Here are calculated values for 11 crystals of space group Pm-3n, covering elastic constant C11, Debye temperature, elastic constant C12 and density of states near the Fermi level, obtained with r2SCAN using the unnamed plane-wave code.

```
crystal  C11 (GPa)  elastic Debye temperature (K)  C12 (GPa)  DOS within 0.2 eV of the Fermi level (states/eV per atom)
V3Si        246.84                         387.36      186.1                                                        1.4
V3Ni        403.89                         551.67      121.1                                                        1.4
Zr3Al       181.45                         352.80       60.4                                                        1.1
Hf3Ge       237.05                         246.26       61.4                                                        1.1
Ta3Si       356.78                         314.24      133.5                                                        1.0
TiMo3       420.06                         380.80      127.5                                                        0.9
AgMo3       419.25                         314.25      146.8                                                        0.8
Cr3Si       528.08                         739.41      138.7                                                        0.6
Nb3Ir       443.58                         400.20      128.2                                                        0.6
Mo3Si       497.46                         537.00      148.5                                                        0.5
AlW3        541.02                         419.52      131.2                                                        0.4
```

The Debye temperature spans from 246.26 K for Hf3Ge up to 739.41 K for Cr3Si. As a rough rule in this table, the elastic constant C11 is higher for crystals whose Debye temperature is higher, although not every pair follows it.

This does not hold for V3Si and AgMo3: the Debye temperature of V3Si is higher (387.36 K compared with 314.25 K), but its elastic constant C11 is lower, 246.84 GPa against 419.25 GPa. V3Ni versus Nb3Ir breaks the pattern too. Although V3Ni is the one with the higher Debye temperature (551.67 K, where Nb3Ir has 400.20 K), its elastic constant C11 is lower, with 403.89 GPa for V3Ni compared with 443.58 GPa for Nb3Ir. V3Si and TiMo3 are close in Debye temperature (387.36 K compared with 380.80 K) while their elastic constant C11 values, 246.84 GPa and 420.06 GPa, are well apart.